The following table contains calculated Fermi velocity, lattice parameter a and density of states near the Fermi level for 15 crystals of space group P4/mmm that contain ruthenium. The calculations were done with PBE in the unnamed plane-wave code.

| crystal | mean Fermi velocity (×10⁵ m/s) | a (Å) | DOS within 0.2 eV of the Fermi level (states/eV per atom) |
|---|---|---|---|
| Fe2NiRu | 1.9 | 2.9782 | 1.67 |
| NiPt2Ru | 2.6 | 3.2779 | 1.40 |
| VRuN2 | 2.7 | 2.9939 | 0.89 |
| NiAg2Ru | 2.8 | 2.7106 | 1.13 |
| Ti2NiRu | 2.9 | 3.0789 | 1.04 |
| TiNbRu2 | 3.4 | 3.0918 | 0.80 |
| NiRu | 3.5 | 2.5970 | 1.44 |
| Al2CoRu | 3.8 | 2.9430 | 0.58 |
| TaNbRu2 | 4.0 | 3.0608 | 0.87 |
| NbRuN2 | 4.0 | 3.1066 | 0.53 |
| Ti2MnRu | 4.2 | 3.0309 | 0.63 |
| TaAlRu2 | 4.5 | 3.1174 | 0.24 |
| Al2RhRu | 5.2 | 3.0012 | 0.43 |
| Al2NiRu | 5.2 | 3.0035 | 0.36 |
| RuW | 5.9 | 2.7994 | 1.01 |

The Fermi velocity ranges from 1.9 ×10⁵ m/s for Fe2NiRu to 5.9 ×10⁵ m/s for RuW. As a rule, though with some exceptions, I find a lower Fermi velocity for crystals whose density of states near the Fermi level is higher. This does not hold for RuW and NbRuN2. Although the density of states near the Fermi level of RuW is higher (1.01 states/eV per atom compared with 0.53 states/eV per atom), its Fermi velocity of 5.9 ×10⁵ m/s is higher than the 4.0 ×10⁵ m/s of NbRuN2.